Below are maximum atomic spin moment and maximum gap near the Fermi level of 19 point defects in crystals that contain zinc. We calculated them with SIESTA at the LDA level. Structure relaxation was done separately, with PBE.

```
crystal,crystal structure,defect,max. spin moment of an atom (μB),max. gap near the Fermi level (eV)
ZnCdO2,Pmm2,"Cd vacancy, +1% biaxial strain in the (100) plane, cell of 31 atoms",0.300,0.213
ZnSnN2,R3m,"Zn-on-Sn antisite, cell of 28 atoms",0.000,0.229
MgZnCdO3,P-3m1,"Mg vacancy, cell of 47 atoms",0.200,0.447
MgZn2CdO4,Pm,"Au-doped, cell of 32 atoms",0.331,0.502
ZnCdSn2O6,R3,"Sn vacancy (site 2 of 2), cell of 39 atoms",0.553,0.703
Zn2HgS3,P6_3mc,"Hg-on-S antisite (next to 4 Zn), cell of 36 atoms",0.000,0.752
ZnSiN2,P3m1,"Sb-doped, +1.2% biaxial strain in the (0001) plane, cell of 36 atoms",0.193,0.827
MgZn3O4,I222,"N-doped, −1.5% biaxial strain in the (100) plane, cell of 32 atoms",0.494,0.950
Mg2ZnCdO4,Cm,"Zn vacancy (site 1 of 2), cell of 31 atoms",0.512,1.048
ZnTe,I-4m2,"Zn vacancy, −1% biaxial strain in the (001) plane, cell of 31 atoms",0.000,1.090
ZnCdTeSe,R3m,"Zn-on-Te antisite, cell of 28 atoms",0.000,1.149
ZnS,P6_3mc,"Sb-doped, cell of 32 atoms",0.468,1.150
ZnSnO3,R-3,"Zn vacancy, cell of 39 atoms",0.205,1.365
MgZnSn2O6,R3,"Sn vacancy (site 2 of 2), cell of 39 atoms",0.555,1.375
Mg2Zn3O5,R3m,"Mg vacancy (site 2 of 2), cell of 29 atoms",0.408,1.540
Mg2ZnCdS4,I-42m,"Cu-doped, +1.2% biaxial strain in the (001) plane, cell of 32 atoms",0.324,1.767
MgZnO2,R-3m,"Zn vacancy, cell of 31 atoms",0.277,2.401
ZnAl4CdO8,F-43m,"Al vacancy, cell of 27 atoms",0.460,2.661
Li6ZnO4,P4_2/nmc,"H interstitial, cell of 45 atoms",0.221,2.945
```

Compare Sb-doped ZnS and the Al vacancy in ZnAl4CdO8. The maximum atomic spin moment is almost equal (0.468 μB and 0.460 μB). The maximum gap near the Fermi level is clearly different (1.150 eV and 2.661 eV). In these crystals, maximum atomic spin moment and maximum gap near the Fermi level do not appear to be related in any clear way. The mean maximum atomic spin moment is 0.376 μB for the 12 crystals that contain oxygen. It is 0.141 μB for all other entries.